Films with (11-20) faces, with band gap, ionisation energy and electron affinity

We calculated the band gap, ionisation energy and electron affinity of 9 films with (11-20) faces with HISS, using the unnamed plane-wave code. The table collects the results. All structures were first relaxed with r2SCAN. The calculations here then started from them.

```
crystal            crystal structure    film  band gap (eV)  ionisation energy (eV)  electron affinity (eV)
Ca2SF2(11-20)                  P-3m1   9.7 Å           4.30                    5.49                    1.20
Al3GaP2N2(11-20)                P3m1   7.0 Å           2.79                    6.06                    3.27
ZnMoN2(11-20)               P6_3/mmc   7.2 Å           1.12                    4.47                    3.35
Al3InBAs5(11-20)                 R3m   3.9 Å           2.35                    5.97                    3.62
PbTe(11-20)                NiAs type  13.5 Å           1.05                    4.86                    3.81
CuSiAsS(11-20)                   R3m   3.8 Å           2.28                    6.10                    3.82
Ga4BSb2As3(11-20)                R3m   8.0 Å           1.33                    5.31                    3.98
MgZn2N2(11-20)                 P-3m1   5.0 Å           1.32                    5.53                    4.21
GaInF6(11-20)                    R-3   7.8 Å           6.92                   12.20                    5.29
```

Crystals with a larger band gap mostly have a higher ionisation energy too. Compare Ca2SF2(11-20) and CuSiAsS(11-20). The band gap of Ca2SF2(11-20) is larger, 4.30 eV against 2.28 eV, but its ionisation energy is lower: 5.49 eV against 6.10 eV. The band gap ranges from 1.05 eV for PbTe(11-20) up to 6.92 eV for GaInF6(11-20).